Calculated elastic constant C13, elastic constant C12, volume per atom and elastic constant C11 of crystals that contain nitrogen

The table below lists the elastic constant C13, elastic constant C12, volume per atom and elastic constant C11 of 7 crystals that contain nitrogen, all calculated with PBE in VASP.

```
crystal           C13 (GPa)  C12 (GPa)  volume per atom (Å³)  C11 (GPa)
ScAlIn2N4 (P3m1)         96     101.70                14.321        221
TaNbN (P3m1)            194     118.26                13.678        423
Sc3In2N5 (R-3m)          89     103.54                12.134        366
Ni2CN (P4/mmm)          208     225.71                 8.465        352
Ga3AsPN (P3m1)           44      58.13                18.668        133
AlGaPN (P3m1)            60      64.52                15.745        177
TcN (NiAs type)         327     142.46                 9.667        536
```

As a general trend, a crystal with a higher elastic constant C12 tends to have a smaller volume per atom. One case running against this is TaNbN, whose elastic constant C12 (118.26 GPa) exceeds that of Sc3In2N5 (103.54 GPa) while its volume per atom (13.678 Å³) is larger than that of Sc3In2N5 (12.134 Å³). Of the crystals listed, Ga3AsPN has the largest volume per atom (18.668 Å³) and Ni2CN the smallest (8.465 Å³).